# Computed band gaps for crystals that contain zinc

The table lists the band gaps of 9 crystals that contain zinc, calculated with r2SCAN+rVV10 in VASP. The geometries were taken from an earlier relaxation with PBEsol. The mean atomic mass is not a calculated result but follows directly from the formula.

| crystal | band gap (eV) | mean atomic mass (u) |
|---|---|---|
| ZnS (wurtzite) | 2.8 | 49 |
| ZnSe (wurtzite) | 2.0 | 72 |
| ZnTe (wurtzite) | 1.9 | 96 |
| MgZn2O3 (Cm) | 1.8 | 34 |
| ZnCdSnO4 (Pmc2_1) | 1.3 | 51 |
| ZnO (wurtzite) | 1.2 | 41 |
| Zn3Ga2Pt3 (Pmm2) | 0.0 | 115 |
| ZnCu (CsCl type) | 0.0 | 64 |
| CaZn2SbP (P3m1) | 0.0 | 65 |

The series ZnO 1.2 eV, ZnS 2.8 eV, ZnSe 2.0 eV, ZnTe 1.9 eV differs in one element only, taken down its group, but the band gap shows no consistent direction. No clear link between the band gap and the mean atomic mass is apparent in these data.